For 10 point defects in crystals that contain germanium, the table gives the maximum gap near the Fermi level, maximum shift of a host atom and outward shift of the neighbours as calculated with PBE using VASP.

```
crystal     crystal structure                                             defect  max. gap near the Fermi level (eV)  max. shift of a host atom (Å)  mean outward shift of neighbours (Å)
HfGe2SnO8                 I-4  Sn-on-Ge antisite (site 1 of 2), cell of 24 atoms                                 2.3                           0.18                                  0.17
LiGeBO4                   I-4                Li-on-Ge antisite, cell of 35 atoms                                 3.6                           0.20                                  0.15
Si3GeO8                  Cmmm  Ge-on-Si antisite (site 1 of 2), cell of 24 atoms                                 3.4                           0.09                                  0.07
Ge3Sn3N8                   R3         N vacancy (next to 3 Ge), cell of 27 atoms                                 0.6                           0.22                                  0.05
GeSnO4                   Pnc2                       Sn vacancy, cell of 23 atoms                                 0.7                           0.19                                  0.03
Si2Ge3SnN8                 Pm   N-on-Ge antisite (site 2 of 3), cell of 28 atoms                                 0.3                           0.43                                  0.01
Si3Ge3N8                   Pm          N vacancy (site 2 of 8), cell of 27 atoms                                 1.1                           0.45                                 −0.06
Si2GeO6                    C2          O vacancy (site 3 of 3), cell of 35 atoms                                 4.1                           0.60                                 −0.28
SiGe3O8                    C2          O vacancy (site 1 of 4), cell of 23 atoms                                 3.7                           0.40                                 −0.28
La2MgGeO6                Pmm2          O vacancy (site 1 of 5), cell of 29 atoms                                 3.0                           0.68                                 −0.53
```

At 4.1 eV, the maximum gap near the Fermi level of the O vacancy in Si2GeO6 is the largest in the table. That of the N-on-Ge antisite in Si2Ge3SnN8, at 0.3 eV, is the smallest. The maximum gap near the Fermi level and the outward shift of the neighbours vary here without a clear connection. A mean maximum gap near the Fermi level of 3.0 eV holds for the 7 crystals that contain oxygen, and one of 0.7 eV for the others.